**Minimum optical phonon frequency and minimum direct gap for a set of crystals that contain hafnium**

For 10 crystals that contain hafnium, the table gives the minimum optical phonon frequency and minimum direct gap. These are calculated values, obtained with PBE in VASP. No calculation is behind the mean atomic mass. It is fixed by the composition given in the formula.

| crystal | min. optical phonon at Γ (cm⁻¹) | mean atomic mass (u) | minimum direct gap (eV) |
|---|---|---|---|
| BaHfFe2O6 (R3) | 111.3 | 52.4 | 0.94 |
| HfWO5 (I4mm) | -164.9 | 63.2 | 1.57 |
| HfAl2CdO6 (P-3m1) | 74.2 | 44.1 | 1.82 |
| CsScHf2O6 (P4/mmm) | -263.7 | 63.1 | 2.06 |
| HfSiO4 (P-4m2) | -44.2 | 45.1 | 2.38 |
| Zr2HfTiO8 (Cmmm) | 50.4 | 44.7 | 2.51 |
| HfTeH2O6 (R-3) | -1367.3 | 40.4 | 2.61 |
| Sr2HfTiO6 (P4/m) | -264.7 | 49.8 | 2.69 |
| Hf3SiO8 (C2/m) | 59.5 | 57.6 | 2.73 |
| Mg2HfTiO6 (P4mm) | 62.6 | 37.1 | 3.18 |

At 111.3 cm⁻¹, BaHfFe2O6 tops the table in minimum optical phonon frequency, while HfTeH2O6 sits at the bottom with -1367.3 cm⁻¹. In this table the minimum direct gap and the minimum optical phonon frequency show no clear relation to each other.

A word on the phonon frequencies listed here: any negative number marks an imaginary frequency, which tells us the structure is unstable in this form.